# Computed mean nearest-neighbour distance, density and shear modulus of selected crystals that contain oxygen

Calculations with MACE-MPA-0 in MACE supplied the mean nearest-neighbour distance, density and shear modulus shown below for 9 crystals that contain oxygen. The column of mean atomic mass is fixed by the formula of each crystal and is not a computed result.

<table>
<tr><th>crystal</th><th>mean nearest-neighbour distance (Å)</th><th>mean atomic mass (u)</th><th>density (g/cm³)</th><th>shear modulus (GPa)</th></tr>
<tr><td>ZnAg2O2 (P2_1/c)</td><td>2.07</td><td>62.6</td><td>6.91</td><td>11.21</td></tr>
<tr><td>Na2TeO4 (Cmcm)</td><td>1.98</td><td>33.9</td><td>3.49</td><td>16.08</td></tr>
<tr><td>MgZn8CuO10 (C222)</td><td>2.00</td><td>38.5</td><td>5.16</td><td>36.75</td></tr>
<tr><td>Ba2ScCu3O7 (Pmmm)</td><td>2.06</td><td>47.9</td><td>5.95</td><td>45.69</td></tr>
<tr><td>In2CO (Imma)</td><td>2.37</td><td>64.4</td><td>7.70</td><td>46.10</td></tr>
<tr><td>Mg2Zn2SiSnO8 (Imm2)</td><td>1.90</td><td>32.4</td><td>4.90</td><td>57.58</td></tr>
<tr><td>Ti5V3O16 (P1)</td><td>1.86</td><td>27.0</td><td>4.07</td><td>69.25</td></tr>
<tr><td>IrRu3O8 (C2/m)</td><td>1.98</td><td>52.0</td><td>7.84</td><td>78.33</td></tr>
<tr><td>Sr2TiSnO6 (Fm-3m)</td><td>2.15</td><td>43.8</td><td>5.59</td><td>92.33</td></tr>
</table>

Across the table, the shear modulus does not follow the mean atomic mass in any evident way. No crystal in the table exceeds the shear modulus of Sr2TiSnO6, which is 92.33 GPa, and none falls below that of ZnAg2O2, which is 11.21 GPa.